Survey of Poisson's ratio, longitudinal speed of sound, minimum optical phonon frequency and density across crystals of space group C2/m

The 11 crystals of space group C2/m considered here were each calculated with PET-OMat-S+D3(BJ), using UPET, and their Poisson's ratio, longitudinal speed of sound, minimum optical phonon frequency and density are collected in the table.

\begin{tabular}{lrrrr}
\hline
crystal & Poisson's ratio & longitudinal speed of sound (km/s) & min. optical phonon at Γ (cm⁻¹) & density (g/cm³) \\
\hline
YSc2N3 & 0.1950 & 8.692 & 145 & 4.98 \\
Y2ScInN4 & 0.2395 & 7.066 & 113 & 6.20 \\
Y2ScAlN4 & 0.2459 & 7.979 & 109 & 5.25 \\
RbKLa2S4 & 0.2547 & 4.322 & 71 & 3.78 \\
BaSe3 & 0.2766 & 3.569 & 54 & 5.39 \\
Sr2P2CCl2 & 0.3931 & 3.898 & 45 & 2.87 \\
Sb2TeSeS & 0.2779 & 2.984 & 43 & 5.84 \\
Y2ScGaN4 & 0.2774 & 7.151 & -34 & 5.81 \\
Y6ScGaN8 & 0.2424 & 7.184 & -53 & 5.88 \\
Sc6AlInN8 & 0.2146 & 9.014 & -64 & 4.90 \\
Ag2BiSbS4 & 0.3569 & 3.923 & -69 & 6.67 \\
\hline
\end{tabular}

- On the whole, a higher longitudinal speed of sound is accompanied by a lower Poisson's ratio.
- One departure from the trend concerns Y2ScAlN4 and Y2ScInN4. With 7.979 km/s against 7.066 km/s, Y2ScAlN4 has the higher longitudinal speed of sound, but its Poisson's ratio (0.2459) is higher than that of Y2ScInN4 (0.2395).
- The mean Poisson's ratio is 0.2358 for the 6 entries that contain nitrogen and 0.3118 for all other entries.
- In the sequence Y2ScAlN4 0.2459, Y2ScGaN4 0.2774, Y2ScInN4 0.2395, only one element changes, descending one group of the periodic table, and the Poisson's ratio rises at some steps and falls at others.

The phonon frequencies are tabulated with imaginary values given as negative numbers. Any such value means that the structure, in this form, is not stable.